## Table of mean nearest-neighbour distance, shear modulus, formation energy and density: crystals that contain magnesium

For 15 crystals that contain magnesium, the mean nearest-neighbour distance, shear modulus, formation energy and density were calculated with SevenNet-0+D3(BJ) using SevenNet, and the table gives the results.

```
crystal	structure	mean nearest-neighbour distance (Å)	shear modulus (GPa)	formation energy (eV/atom)	density (g/cm³)
Mg2ZrTi3O10	Cm	1.922	59.45	-3.0894	3.827
MgZrTiO5	Cmc2_1	1.956	56.92	-3.1272	4.016
MgZn4CdO6	C2	2.004	33.13	-1.6021	5.347
MgZr2O5	Cmcm	2.042	53.83	-3.2199	4.350
MgZnSn2O6	R3	2.050	55.54	-1.9365	6.072
MgPbO2	P4mm	2.100	17.20	-1.6953	6.447
Mg4ZnCdO6	P2/m	2.121	72.33	-2.2915	5.062
Mg5SeS4	Imm2	2.447	20.26	-1.4447	2.381
MgCd2Cl6	P-31m	2.553	9.41	-1.5082	3.450
Mg4TeSe3	P3m1	2.589	17.28	-1.1160	3.483
CaMgCd2Cl8	P2/m	2.610	10.32	-1.7772	3.178
Mg2Cd2TeSe3	P3m1	2.612	12.29	-0.8027	4.580
MgBr2	CdI2 type	2.675	9.33	-1.7569	3.797
MgCdHg2Te4	Pc	2.802	7.74	-0.3393	6.295
MgCdHg2Te4	Pm	2.803	7.63	-0.3393	6.295
```

The shear modulus ranges from 7.63 GPa for MgCdHg2Te4 (Pm) to 72.33 GPa for Mg4ZnCdO6. Where the mean nearest-neighbour distance is larger, the shear modulus is usually lower. The tendency fails for Mg4ZnCdO6 and MgZn4CdO6. Although Mg4ZnCdO6 has the larger mean nearest-neighbour distance, 2.121 Å against 2.004 Å, its shear modulus of 72.33 GPa is higher than the 33.13 GPa of MgZn4CdO6. The comparison of Mg5SeS4 with MgPbO2 gives one more exception. Although Mg5SeS4 has the larger mean nearest-neighbour distance (2.447 Å against 2.100 Å), its shear modulus is higher than that of MgPbO2 (20.26 GPa against 17.20 GPa). MgPbO2 and Mg4ZnCdO6 have nearly the same mean nearest-neighbour distance, 2.100 Å and 2.121 Å, but clearly different shear moduli: 17.20 GPa and 72.33 GPa. Of the crystals listed, 7 contain oxygen. Their mean shear modulus is 49.77 GPa, while that of the others is 11.78 GPa.